# Band gaps of crystals that contain sulfur

The table lists the band gaps of 8 crystals that contain sulfur, calculated with r2SCAN in VASP. All structures were relaxed with rev-vdW-DF2 before these calculations. The mean atomic mass column follows directly from each formula and was not calculated.

\begin{tabular}{lrr}
\hline
crystal & mean atomic mass (u) & band gap (eV) \\
\hline
Sc2Ge2S5 (P-3m1) & 44 & 1.115 \\
MoTeS (Pm) & 85 & 0.460 \\
GeTe3S (Cm) & 97 & 0.000 \\
ZrSnSe2S2 (P3m1) & 72 & 0.452 \\
Ge2SeS3 (P3m1) & 53 & 0.000 \\
TiPbS3 (R3m) & 70 & 0.000 \\
NbMo3S8 (P-6m2) & 53 & 0.000 \\
BePbSeS (P6\_3mc) & 82 & 0.535 \\
\hline
\end{tabular}

The data show no evident relation between the band gap and the mean atomic mass.